Computed density of states near the Fermi level, maximum atomic spin moment, degree of spin polarisation near the Fermi level and formation energy for crystals of space group Cmmm

All entries in the table come from PBE calculations in SIESTA 5.4.2 and give the density of states near the Fermi level, maximum atomic spin moment, degree of spin polarisation near the Fermi level and formation energy of 10 crystals of space group Cmmm.

| crystal | DOS within 0.2 eV of the Fermi level (states/eV per atom) | max. spin moment of an atom (μB) | degree of spin polarisation (%) | formation energy (eV/atom) |
|---|---|---|---|---|
| Mn2GaB2 | 0.597 | 0.5 | 33.06 | −0.3076 |
| Mn2AlB2 | 0.508 | 0.5 | 37.12 | −0.4935 |
| CoNiPt2 | 1.277 | 1.9 | 65.70 | −0.0888 |
| Fe2Co3Pt | 0.865 | 2.8 | 65.92 | −0.0466 |
| Fe4Co3Ni | 0.963 | 2.8 | 68.71 | −0.0508 |
| Fe4Co3Pd | 0.941 | 2.9 | 69.44 | −0.0291 |
| Fe4Co3Pt | 0.944 | 2.9 | 70.18 | −0.0844 |
| CrCoF4 | 0.720 | 3.4 | 100.00 | −2.0686 |
| MgCuF4 | 0.544 | 0.7 | 100.00 | −2.6597 |
| MgCrF4 | 0.479 | 3.7 | 100.00 | −3.0530 |

Crystals with a larger maximum atomic spin moment tend to have a higher degree of spin polarisation near the Fermi level as well. The trend does not hold for Fe4Co3Pd and MgCuF4, among others: Fe4Co3Pd has the larger maximum atomic spin moment of the two (2.9 μB against 0.7 μB) but a lower degree of spin polarisation near the Fermi level (69.44 % against 100.00 %). The mean maximum atomic spin moment is 2.8 μB among the 6 crystals that contain cobalt and 1.4 μB among the rest.